Maximum atomic spin moment and lattice parameter c for a set of crystals of space group Cccm that contain oxygen

Calculations with PBE+U in VASP gave the maximum atomic spin moment and lattice parameter c of the 13 crystals of space group Cccm that contain oxygen in this table.

\begin{tabular}{lrr}
\hline
crystal & max. spin moment of an atom (μB) & c (Å) \\
\hline
CsNaMnO2 & 4.5 & 7.00 \\
RbNaMnO2 & 4.5 & 6.98 \\
NaMnAgO2 & 4.4 & 7.21 \\
BaFeBO4 & 4.2 & 6.21 \\
RbFeAgO2 & 4.0 & 6.20 \\
CaFeCO4 & 3.7 & 6.58 \\
KLiFeO2 & 3.6 & 6.87 \\
CsNaCoO2 & 2.6 & 6.76 \\
CsTlCoO2 & 2.6 & 6.73 \\
KNaCoO2 & 2.6 & 6.72 \\
KNaNiO2 & 1.8 & 6.67 \\
CsNiAgO2 & 1.7 & 6.62 \\
CsVW2O9 & 0.0 & 7.67 \\
\hline
\end{tabular}

In this table, lattice parameter c and maximum atomic spin moment show no clear relation. The mean lattice parameter c is 6.46 Å among the 4 crystals that contain iron and 6.93 Å among the rest. CaFeCO4 and CsNiAgO2 have nearly the same lattice parameter c (6.58 Å and 6.62 Å), but their maximum atomic spin moment differs clearly: 3.7 μB against 1.7 μB. At 7.67 Å, the lattice parameter c of CsVW2O9 is the largest. At 6.20 Å, that of RbFeAgO2 is the smallest.

Such calculations leave open whether every crystal here can be made. Some exist only on paper.